In this section I turn to 8 crystals of three elements. Their band gap and effective electron mass, as listed below, come from calculations with PBE that I carried out in CP2K 2026.2. The geometries come from an earlier relaxation with PBEsol. Note that only the mean atomic mass is not calculated here: it is determined by the formula.

```
crystal	structure	mean atomic mass (u)	band gap (eV)	electron mass (mₑ)
Si3GeO8	P-4	24	5.61	1.025
ScAlN2	R3m	25	3.02	1.859
HfSi3O8	P3m1	33	4.74	0.844
SiSn3O8	C2/m	43	1.20	0.210
Hf2GeO6	C222	58	4.45	0.626
HfSnO4	P2_1/m	60	2.73	0.418
TaAgO3	R-3c	67	1.92	0.483
HfSnN2	Ima2	81	1.58	0.432
```

Of the crystals in the table, Si3GeO8 has the largest band gap, 5.61 eV, and SiSn3O8 the smallest, 1.20 eV. Looking down the table, I see that the crystals with a larger band gap mostly show a larger effective electron mass too.

I note an exception in HfSi3O8 and ScAlN2. Although HfSi3O8 has a larger band gap (4.74 eV) than ScAlN2 (3.02 eV), its effective electron mass of 0.844 mₑ is smaller than the 1.859 mₑ found for ScAlN2. I have separated the 3 crystals that contain tin from the rest. Their mean band gap is 1.84 eV, against 3.95 eV for the others.